Electron affinity, ionisation energy and band gap for a set of films that contain tellurium

The table lists the electron affinity, ionisation energy and band gap of 7 films that contain tellurium, calculated with TPSS in VASP 6.6.1. The crystal structures were relaxed beforehand with PBEsol.

```
crystal,crystal structure,film,electron affinity (eV),ionisation energy (eV),band gap (eV)
Sr2Li2TeC(100),Pmn2_1,8.2 Å,1.998,2.334,0.34
PbTe(001),rock salt,16.1 Å,3.621,4.507,0.89
RbInTe2(101),–,"8 Å, Rb at the surface",3.116,4.616,1.50
RbIn3Au2Te6(101),–,"8 Å, Au at the surface",3.960,5.271,1.31
HgCdTe2(100),Pmn2_1,6.9 Å,3.683,5.284,1.60
In2Te5(100),I4/m,12.0 Å,4.323,5.424,1.10
Cd3TeSe2(11-20),P3m1,8.8 Å,4.026,5.552,1.53
```

The ionisation energy mostly rises with the electron affinity: a larger electron affinity tends to come with a higher ionisation energy. The trend fails for PbTe(001) against RbInTe2(101). With the larger electron affinity (3.621 eV against 3.116 eV), PbTe(001) has the lower ionisation energy (4.507 eV against 4.616 eV). At the extremes of electron affinity stand In2Te5(100) with 4.323 eV and Sr2Li2TeC(100) with 1.998 eV.